Mean nearest-neighbour distance and density of crystals of space group Cmcm

We report the mean nearest-neighbour distance and density of 19 crystals of space group Cmcm. The values were obtained from PBEsol calculations in VASP. Unlike the other columns, the mean atomic mass was not calculated but taken from the formula.

\begin{tabular}{lrrr}
\hline
crystal & mean atomic mass (u) & mean nearest-neighbour distance (Å) & density (g/cm³) \\
\hline
PbSe & 143 & 3.066 & 8.27 \\
CsAg2Br3 & 98 & 2.824 & 4.94 \\
MgAg2 & 80 & 2.814 & 7.71 \\
AlRe3 & 146 & 2.609 & 16.66 \\
In2PbP2 & 100 & 2.572 & 6.80 \\
BaMg2S3 & 47 & 2.540 & 3.09 \\
AgAuSe & 128 & 2.538 & 9.78 \\
NiCuAg & 77 & 2.534 & 9.97 \\
BaCu2S3 & 60 & 2.420 & 5.01 \\
Re3C & 143 & 2.149 & 19.49 \\
NaICl2O2 & 42 & 2.141 & 3.28 \\
Sc2InN3 & 41 & 2.134 & 5.00 \\
NaCoF3 & 28 & 2.075 & 4.15 \\
K2SiO3 & 26 & 2.044 & 3.05 \\
Y3MnB7 & 36 & 2.039 & 5.38 \\
BaWO4 & 64 & 2.013 & 7.61 \\
B2SbP3 & 39 & 1.968 & 3.49 \\
TiFe2O5 & 30 & 1.911 & 4.42 \\
VCrO4 & 28 & 1.751 & 4.06 \\
\hline
\end{tabular}

The largest mean nearest-neighbour distance in the table belongs to PbSe, at 3.066 Å, and the smallest mean nearest-neighbour distance to VCrO4, at 1.751 Å. A higher mean atomic mass generally goes with a larger mean nearest-neighbour distance, although not in every case. A departure from this pattern appears for Re3C and MgAg2. The mean atomic mass is higher for Re3C (143 u) than for MgAg2 (80 u), yet the mean nearest-neighbour distance is smaller for Re3C (2.149 Å) than for MgAg2 (2.814 Å).